### Calculated effective hole mass and band gap of crystals that contain lead

The table lists the effective hole mass and band gap of 10 crystals that contain lead, calculated with PBEsol in Quantum ESPRESSO. The column for mean atomic mass is taken from the formula of each crystal rather than calculated. PBEsol tends to give band gaps below the measured values.

| crystal | hole mass (mₑ) | mean atomic mass (u) | band gap (eV) |
|---|---|---|---|
| BaPb3S4O12 (Pm) | 5.46 | 54 | 3.7 |
| ScTaPb2O6 (Amm2) | 0.57 | 74 | 2.8 |
| HfPbO3 (Amm2) | 0.57 | 87 | 2.6 |
| PbBr2 (rutile) | 0.99 | 122 | 2.4 |
| Sr2HfPbO6 (P4/m) | 1.16 | 66 | 1.6 |
| Ti2SiPb3O9 (P4/mmm) | 0.41 | 59 | 1.2 |
| K2SnPbO3 (C2) | 0.23 | 65 | 1.2 |
| SrPbO2 (Pma2) | 0.29 | 82 | 1.2 |
| Na2SnPbI6 (P4/mmm) | 0.05 | 113 | 0.5 |
| CdPb4Te4S (R3m) | 0.20 | 148 | 0.4 |

Sorting by effective hole mass roughly sorts by band gap too: a larger effective hole mass mostly goes with a larger band gap. An exception appears with Sr2HfPbO6, whose effective hole mass of 1.16 mₑ exceeds that of ScTaPb2O6 (0.57 mₑ). Its band gap, 1.6 eV, is nevertheless smaller than that of ScTaPb2O6, 2.8 eV. Across the table the effective hole mass ranges from 0.05 mₑ for Na2SnPbI6 to 5.46 mₑ for BaPb3S4O12.